## Computed lattice parameter c and volume per atom of crystals of space group P312

For 8 crystals of space group P312, the lattice parameter c and volume per atom given below were calculated with PBE+D3(BJ) using VASP.

```
crystal     c (Å)  volume per atom (Å³)
TaVSnS6    5.5331                 19.80
ZrHfTaSe6  6.0700                 22.93
ZrHfCl6    6.0381                 23.83
SiPbCl6    5.9420                 29.60
GePbCl6    6.0111                 30.34
GePbBr6    6.3968                 34.75
GePbI6     6.8148                 38.28
BiSbI6     6.9089                 41.42
```

- A larger volume per atom tends to go with a larger lattice parameter c in this table.
- SiPbCl6 and ZrHfTaSe6 go against this tendency: SiPbCl6 has the larger volume per atom (29.60 Å³ against 22.93 Å³), yet its lattice parameter c, 5.9420 Å, is smaller than that of ZrHfTaSe6, 6.0700 Å.
- Averaged over the 3 crystals that contain germanium, the volume per atom is 34.46 Å³. For the remaining crystals the mean is 27.52 Å³.